## Crystals with the antifluorite structure and their calculated lattice parameter a, density and minimum direct gap

The table below lists the lattice parameter a, density and minimum direct gap of 6 crystals with the antifluorite structure, which we calculate with PBEsol+D3 in SIESTA 5.4.2.

| crystal | a (Å) | density (g/cm³) | minimum direct gap (eV) |
|---|---|---|---|
| Li2S | 5.6259 | 1.71 | 4.4 |
| Li2Se | 5.8925 | 3.01 | 3.5 |
| Li2Te | 6.3988 | 3.59 | 3.3 |
| K2Te | 8.0327 | 2.64 | 2.4 |
| Rb2Te | 8.3556 | 3.40 | 2.3 |
| Na2Te | 7.1695 | 3.13 | 2.2 |

The minimum direct gap ranges from 2.2 eV for Na2Te to 4.4 eV for Li2S. In most cases, a crystal with a larger lattice parameter a has a smaller minimum direct gap. An exception is K2Te: its lattice parameter a of 8.0327 Å is larger than that of Na2Te (7.1695 Å), while its minimum direct gap of 2.4 eV is larger than that of Na2Te (2.2 eV). The series Li2S 4.4 eV, Li2Se 3.5 eV, Li2Te 3.3 eV differs only in one element, taken from successive rows of one group, and the minimum direct gap falls throughout. The 3 crystals that contain lithium have a mean minimum direct gap of 3.7 eV, the others a mean of 2.3 eV.